**Density, transverse speed of sound, longitudinal speed of sound and mean nearest-neighbour distance calculated for crystals of space group I-4m2**

Using SevenNet 0.13.0 with SevenNet-0, we computed the density, transverse speed of sound, longitudinal speed of sound and mean nearest-neighbour distance of 12 crystals of space group I-4m2, and the table reports the results.

```json
[
  {"crystal": "Zn3Se2S", "density (g/cm³)": 4.759, "transverse speed of sound (km/s)": 2.27, "longitudinal speed of sound (km/s)": 4.471, "mean nearest-neighbour distance (Å)": 2.430},
  {"crystal": "Al2CuPSe2", "density (g/cm³)": 3.911, "transverse speed of sound (km/s)": 2.48, "longitudinal speed of sound (km/s)": 5.100, "mean nearest-neighbour distance (Å)": 2.405},
  {"crystal": "Mg3Te2Se", "density (g/cm³)": 3.552, "transverse speed of sound (km/s)": 1.98, "longitudinal speed of sound (km/s)": 4.008, "mean nearest-neighbour distance (Å)": 2.714},
  {"crystal": "YScP2O8", "density (g/cm³)": 3.863, "transverse speed of sound (km/s)": 3.96, "longitudinal speed of sound (km/s)": 7.525, "mean nearest-neighbour distance (Å)": 1.674},
  {"crystal": "Cd5TeSe2S2", "density (g/cm³)": 5.123, "transverse speed of sound (km/s)": 1.56, "longitudinal speed of sound (km/s)": 3.429, "mean nearest-neighbour distance (Å)": 2.648},
  {"crystal": "LiHfFeO4", "density (g/cm³)": 6.191, "transverse speed of sound (km/s)": 3.00, "longitudinal speed of sound (km/s)": 5.780, "mean nearest-neighbour distance (Å)": 2.060},
  {"crystal": "Al3SbAs2", "density (g/cm³)": 3.830, "transverse speed of sound (km/s)": 2.55, "longitudinal speed of sound (km/s)": 4.935, "mean nearest-neighbour distance (Å)": 2.520},
  {"crystal": "In2CuPSe2", "density (g/cm³)": 5.191, "transverse speed of sound (km/s)": 2.01, "longitudinal speed of sound (km/s)": 3.951, "mean nearest-neighbour distance (Å)": 2.512},
  {"crystal": "AlIn2As2P", "density (g/cm³)": 4.611, "transverse speed of sound (km/s)": 2.35, "longitudinal speed of sound (km/s)": 4.458, "mean nearest-neighbour distance (Å)": 2.540},
  {"crystal": "YTaSi2O8", "density (g/cm³)": 5.536, "transverse speed of sound (km/s)": 3.88, "longitudinal speed of sound (km/s)": 7.475, "mean nearest-neighbour distance (Å)": 1.734},
  {"crystal": "TaVBi2O8", "density (g/cm³)": 6.940, "transverse speed of sound (km/s)": 2.14, "longitudinal speed of sound (km/s)": 4.887, "mean nearest-neighbour distance (Å)": 1.906},
  {"crystal": "Ga2CuPSe2", "density (g/cm³)": 4.946, "transverse speed of sound (km/s)": 2.16, "longitudinal speed of sound (km/s)": 4.437, "mean nearest-neighbour distance (Å)": 2.405}
]
```

The longitudinal speed of sound ranges from 3.429 km/s for Cd5TeSe2S2 to 7.525 km/s for YScP2O8. A higher longitudinal speed of sound is mostly accompanied by a higher transverse speed of sound in this set, though not in every case. TaVBi2O8 runs against this trend. Its longitudinal speed of sound is higher than that of AlIn2As2P (4.887 km/s against 4.458 km/s), yet its transverse speed of sound is lower (2.14 km/s against 2.35 km/s). These results do not indicate whether the crystals can all be made. Some of them have so far existed only on paper.